Calculated values (AM05, SIESTA) of the density, mean nearest-neighbour distance and Fermi velocity for 18 crystals that contain lithium follow. No calculation lies behind the mean atomic mass. The formula fixes it.

| crystal | structure | density (g/cm³) | mean atomic mass (u) | mean nearest-neighbour distance (Å) | mean Fermi velocity (×10⁵ m/s) |
|---|---|---|---|---|---|
| LiSc | P4/mmm | 2.01 | 25.9 | 2.975 | 2.8 |
| LiCu2Ge | Heusler | 7.02 | 51.7 | 2.513 | 10.9 |
| LiPtSi | half-Heusler | 8.26 | 76.7 | 2.467 | 8.4 |
| LiO | P4_2/mmc | 1.78 | 11.5 | 1.925 | 4.3 |
| LiGa2Pd | Heusler | 7.39 | 63.2 | 2.642 | 10.7 |
| LiCd | Fd-3m | 5.49 | 59.7 | 2.863 | 10.4 |
| LiZn | R-3m | 4.38 | 36.2 | 2.658 | 9.8 |
| LiTl | Fd-3m | 7.95 | 105.7 | 3.061 | 6.2 |
| LiMoO2 | R-3m | 6.30 | 33.7 | 2.072 | 6.7 |
| LiGe | Immm | 3.38 | 39.8 | 2.487 | 6.5 |
| LiAu3 | I4/mmm | 15.35 | 149.5 | 2.793 | 11.3 |
| Li2AuGe | F-43m | 8.00 | 70.9 | 2.674 | 9.9 |
| LiSi | Immm | 1.56 | 17.5 | 2.406 | 6.5 |
| LiBi | P4/mmm | 7.59 | 108.0 | 3.162 | 13.7 |
| LiGa | Fd-3m | 4.30 | 38.3 | 2.679 | 5.4 |
| LiInO | P4/mmm | 5.65 | 45.9 | 2.165 | 7.3 |
| Li2CuGe | F-43m | 4.83 | 37.5 | 2.558 | 9.5 |
| CaLi2 | I4/mmm | 1.08 | 18.0 | 3.172 | 5.3 |

The tendency is clear but not strict: a higher mean atomic mass usually means a higher Fermi velocity. Compare LiTl with LiZn: mean atomic mass 105.7 u against 36.2 u, Fermi velocity 6.2 ×10⁵ m/s against 9.8 ×10⁵ m/s. The mean atomic mass of LiTl is higher, yet its Fermi velocity is lower. Of all entries, LiBi has the highest Fermi velocity, at 13.7 ×10⁵ m/s, and LiSc the lowest, at 2.8 ×10⁵ m/s.